The table below gives density of states near the Fermi level, mean nearest-neighbour distance and band gap for 6 crystals of space group P2_1, calculated with PBE using Quantum ESPRESSO. The mean atomic mass in the table is not a result of the calculations. It follows directly from the formula.

| crystal | mean atomic mass (u) | DOS within 0.2 eV of the Fermi level (states/eV per atom) | mean nearest-neighbour distance (Å) | band gap (eV) |
|---|---|---|---|---|
| GaFe2Sb | 76 | 1.0 | 2.50 | 0.0 |
| MnCrSi2 | 41 | 0.8 | 2.31 | 0.0 |
| CoNiSiGe | 55 | 0.5 | 2.35 | 0.0 |
| CoPdSi2 | 55 | 0.4 | 2.40 | 0.0 |
| CoRuSi2 | 54 | 0.4 | 2.34 | 0.0 |
| CdAgIrSn | 133 | 0.2 | 2.72 | 0.0 |

The mean nearest-neighbour distance ranges from 2.31 Å for MnCrSi2 to 2.72 Å for CdAgIrSn. Across the table, a larger mean nearest-neighbour distance tends to go with a higher mean atomic mass.

Keep in mind that PBE usually gives band gaps below the measured ones.